We calculated the band gaps of 20 crystals of two elements using MS2 as implemented in VASP. The table below collects the values. The calculations started from structures that had already been relaxed with PBE+D3(BJ). Unlike the other columns, the mean atomic mass required no calculation beyond the formula.

| crystal | mean atomic mass (u) | band gap (eV) |
|---|---|---|
| TiO2 (CdI2 type) | 26.62 | 2.85 |
| SiP (Cmc2_1) | 29.53 | 1.36 |
| HfS2 (CdI2 type) | 80.87 | 1.03 |
| WS2 (R3m) | 82.65 | 1.02 |
| WS2 (P6_3/mmc) | 82.65 | 1.00 |
| ZrS2 (CdI2 type) | 51.78 | 0.88 |
| MoSe2 (P6_3/mmc) | 84.63 | 0.83 |
| InSe (R3m) | 96.90 | 0.64 |
| TeSe5 (P1) | 87.08 | 0.52 |
| RuSe2 (Pa-3) | 86.34 | 0.51 |
| InTe (R3m) | 121.21 | 0.45 |
| HfSe2 (CdI2 type) | 112.14 | 0.39 |
| Sb2Te3 (Pnma) | 125.26 | 0.36 |
| ZrSe2 (CdI2 type) | 83.06 | 0.20 |
| SbTe (P6_3/mmc) | 124.68 | 0.00 |
| SbTe (P-3m1) | 124.68 | 0.00 |
| TiTe2 (CdI2 type) | 101.02 | 0.00 |
| SbTe (rock salt) | 124.68 | 0.00 |
| TiS2 (CdI2 type) | 37.33 | 0.00 |
| PtSe2 (CdI2 type) | 117.67 | 0.00 |

The mean atomic mass and the band gap tended to move in opposite directions in this table. A counterexample came from InSe and TiS2: with 96.90 u the mean atomic mass of InSe was higher than the 37.33 u of TiS2, but its band gap of 0.64 eV was larger than 0.00 eV. Among the 4 crystals that contain antimony, the band gap averaged 0.09 eV, against 0.73 eV among the rest. Along the series TiS2 0.00 eV, ZrS2 0.88 eV, HfS2 1.03 eV, in which one element moved down a group of the periodic table, the band gap rose at every step.